### Crystals of space group I-4m2: maximum zone-centre phonon frequency without LO shift, minimum optical phonon frequency and band gap

We calculated the maximum zone-centre phonon frequency without LO shift, minimum optical phonon frequency and band gap of 6 crystals of space group I-4m2 with PBE, using GPAW. The values are collected below.

<table>
<tr><th>crystal</th><th>max. phonon at Γ, no LO shift (cm⁻¹)</th><th>min. optical phonon at Γ (cm⁻¹)</th><th>band gap (eV)</th></tr>
<tr><td>Cd2HgTe2Se</td><td>153.65</td><td>24.63</td><td>0.000</td></tr>
<tr><td>GaIn2As3</td><td>234.97</td><td>49.81</td><td>0.000</td></tr>
<tr><td>RbCd2AsS</td><td>285.88</td><td>21.71</td><td>0.000</td></tr>
<tr><td>Al3BiSb2</td><td>316.88</td><td>48.88</td><td>0.681</td></tr>
<tr><td>Al2GaAsP2</td><td>429.40</td><td>94.54</td><td>1.595</td></tr>
<tr><td>Si5Ge</td><td>487.94</td><td>111.72</td><td>0.576</td></tr>
</table>

Crystals with a larger band gap mostly have a higher maximum zone-centre phonon frequency without LO shift as well. Al3BiSb2 goes against this tendency. Its band gap is larger than that of Si5Ge (0.681 eV against 0.576 eV), yet its maximum zone-centre phonon frequency without LO shift is lower (316.88 cm⁻¹ against 487.94 cm⁻¹).

Calculations of this kind do not show whether all of these crystals can be made. Some exist only on paper.